The table below gives mean nearest-neighbour distance, density of states near the Fermi level and density for 13 crystals that contain niobium, calculated with r2SCAN using VASP 6.6.1. Unlike the other columns, the mean atomic mass does not come from the calculations but from the formula of each crystal.

```
crystal     structure  mean nearest-neighbour distance (Å)  mean atomic mass (u)  DOS within 0.2 eV of the Fermi level (states/eV per atom)  density (g/cm³)
KSrNbPO6        F-43m                                 1.95                  34.7                                                      0.413            5.291
NbWSi2C4         P3m1                                 1.94                  47.6                                                      0.319            6.669
TiTaNbSi3        I4mm                                 2.54                  67.7                                                      0.587            6.682
NbH2         fluorite                                 1.97                  31.6                                                      0.318            6.715
HfTiNb2Si4         Pm                                 2.51                  65.6                                                      0.453            7.000
ZrNb3N4          C2/m                                 2.19                  53.2                                                      0.304            7.961
HfNbAlC         P-3m1                                 2.38                  77.6                                                      0.322            8.314
NbCo          WC type                                 2.67                  75.9                                                      1.032            8.735
Nb3Ag4         I4/mmm                                 2.80                 101.5                                                      0.604            9.543
HfNbW2Si4        Pmm2                                 2.57                  93.9                                                      0.397            9.870
TaNb2CN2         P3m1                                 2.23                  67.8                                                      0.398           10.188
TiTa2NbC4        P2/m                                 2.21                  68.8                                                      0.328           10.436
NbPd3          I4/mmm                                 2.77                 103.0                                                      0.452           11.110
```

As a rule, the mean atomic mass is higher where the mean nearest-neighbour distance is larger. This is a tendency, not a strict law. HfTiNb2Si4 and TiTa2NbC4 go against this tendency. HfTiNb2Si4 has the larger mean nearest-neighbour distance of the two (2.51 Å against 2.21 Å), yet its mean atomic mass (65.6 u) is lower than that of TiTa2NbC4 (68.8 u). Likewise, the mean nearest-neighbour distance of TiTaNbSi3 (2.54 Å) is larger than the mean nearest-neighbour distance of HfNbAlC (2.38 Å), whereas the mean atomic mass of TiTaNbSi3 (67.7 u) is lower than that of HfNbAlC (77.6 u). The mean nearest-neighbour distance ranges from 1.94 Å for NbWSi2C4 to 2.80 Å for Nb3Ag4. Keep in mind that these calculations say nothing about whether each crystal can be made. Some have never been made and exist only on paper.